## Calculated band gaps of crystals of two elements

The following table contains band gaps for 12 crystals of two elements. The values were calculated with VASP 6.6.1 at the r2SCAN+rVV10 level. Prior to these calculations, all structures were relaxed using r2SCAN+D3(BJ). No calculation is required for the mean atomic mass, which is determined by the formula.

```
crystal           band gap (eV)  mean atomic mass (u)
Sb2Se3 (R-3m)              0.15                    96
TiSe2 (P6_3mc)             0.00                    69
PtS2 (CdI2 type)           0.73                    86
WS2 (R3m)                  1.14                    83
AsS (NiAs type)            0.00                    53
GaSe (R3m)                 1.40                    74
MoS2 (R3m)                 0.98                    53
Bi2Se3 (R-3m)              0.59                   131
Se2C (Pbcn)                2.27                    57
PBr5 (P4/nmm)              0.00                    72
CuS (Pmmn)                 0.00                    48
ZrS2 (R-3m)                1.23                    52
```

For these crystals, the mean atomic mass cannot be judged from the band gap, as no clear trend is seen.